For 15 crystals of three elements, elastic constant C33, bulk modulus, mean nearest-neighbour distance and Poisson's ratio were computed with tblite at the GFN1-xTB level and are collected below.

| crystal | C33 (GPa) | bulk modulus (GPa) | mean nearest-neighbour distance (Å) | Poisson's ratio |
|---|---|---|---|---|
| TiSi5N8 (R-3m) | 461 | 238 | 1.84 | 0.2234 |
| B5P3N2 (R3m) | 533 | 225 | 1.75 | 0.2281 |
| Si4GeC5 (I-4m2) | 320 | 197 | 1.94 | 0.2264 |
| Si4PbC5 (R3m) | 399 | 180 | 1.94 | 0.2398 |
| Ge5PbC6 (P3m1) | 328 | 151 | 2.01 | 0.2397 |
| LiHgC12 (P6/mmm) | 27 | 107 | 1.67 | 0.2526 |
| ScGa5N6 (R3) | 188 | 102 | 1.98 | 0.3193 |
| Al5P4N (R3m) | 138 | 72 | 2.28 | 0.2907 |
| Cu5Cl4F (I4/mmm) | 137 | 71 | 2.38 | 0.4476 |
| Al5InP6 (P3m1) | 132 | 70 | 2.41 | 0.3039 |
| GaIn6P7 (R3m) | 120 | 69 | 2.54 | 0.3296 |
| Si2Ge2Sn (R3m) | 124 | 68 | 2.49 | 0.3246 |
| Al8AsP7 (R3) | 114 | 66 | 2.35 | 0.2686 |
| Ga3AsP2 (I-4m2) | 99 | 65 | 2.45 | 0.2708 |
| Cu2HgI4 (I-42m) | 30 | 19 | 2.71 | 0.2433 |

The highest elastic constant C33 in the table belongs to B5P3N2 (533 GPa), the lowest to LiHgC12 (27 GPa). Crystals with a higher elastic constant C33 tend to have a higher bulk modulus as well. This does not hold for Si2Ge2Sn and LiHgC12: Si2Ge2Sn has the higher elastic constant C33 (124 GPa against 27 GPa), but its bulk modulus is lower (68 GPa against 107 GPa). The 4 crystals that contain nitrogen have a mean elastic constant C33 of 330 GPa, the others 166 GPa.